# Table of band gap and effective hole mass for crystals of two elements

The table below lists the band gap and effective hole mass of 10 crystals of two elements, which I calculated with rSCAN in GPAW. Unlike the other columns, the mean atomic mass was not calculated but obtained from the formula.

| crystal | band gap (eV) | mean atomic mass (u) | hole mass (mₑ) |
|---|---|---|---|
| GaN (wurtzite) | 2.321 | 41.9 | 0.419 |
| ZnTe (zinc blende) | 1.804 | 96.5 | 0.225 |
| Li3As (Fm-3m) | 1.566 | 23.9 | 0.363 |
| AlP (zinc blende) | 1.921 | 29.0 | 0.362 |
| GeSe2 (I-42d) | 1.952 | 76.9 | 0.480 |
| Si2Ge (P-3m1) | 0.754 | 42.9 | 0.182 |
| ScN (P6_3/mmc) | 0.806 | 29.5 | 0.351 |
| GeTe (R3m) | 0.602 | 100.1 | 0.220 |
| ZnSe (zinc blende) | 1.883 | 72.2 | 0.278 |
| NaCl (rock salt) | 5.934 | 29.2 | 1.349 |

As a rule, though with some exceptions, I find a larger effective hole mass for crystals whose band gap is larger. For ZnTe and ScN, the trend is reversed: ZnTe has the larger band gap of the two (1.804 eV and 0.806 eV), but the effective hole mass of ZnTe (0.225 mₑ) is smaller than that of ScN (0.351 mₑ). Another exception concerns ZnSe and Li3As. Although the band gap of ZnSe is larger (1.883 eV compared with 1.566 eV), its effective hole mass (0.278 mₑ) is smaller than that of Li3As (0.363 mₑ). I obtain the largest effective hole mass for NaCl, with 1.349 mₑ, and the smallest for Si2Ge, with 0.182 mₑ.